For 10 crystals of three elements, the table gives the densities of states near the Fermi level as we calculate them with PBE, using SIESTA. We relax the crystal structures with PBEsol before these calculations. Unlike the other columns, the mean atomic mass follows directly from the formula.

| crystal | structure | DOS within 0.2 eV of the Fermi level (states/eV per atom) | mean atomic mass (u) |
|---|---|---|---|
| CrFeB2 | Pmc2_1 | 0.7 | 32.37 |
| TiNiSi4 | R-3m | 0.3 | 36.48 |
| CoNi2Si6 | Immm | 0.1 | 38.31 |
| TiMoSi2 | P2_1/m | 0.5 | 50.00 |
| MnGaNi2 | Heusler | 0.7 | 60.51 |
| IrWO5 | Amm2 | 0.2 | 65.15 |
| CoNi3Ge4 | Pm | 0.3 | 65.69 |
| GaIn3P4 | Cmmm | 0.5 | 67.26 |
| W2MoSi6 | Fmmm | 0.1 | 70.24 |
| RuMoGe2 | P2_1 | 0.6 | 85.57 |

Sorting by density of states near the Fermi level leaves the mean atomic mass without a clear pattern.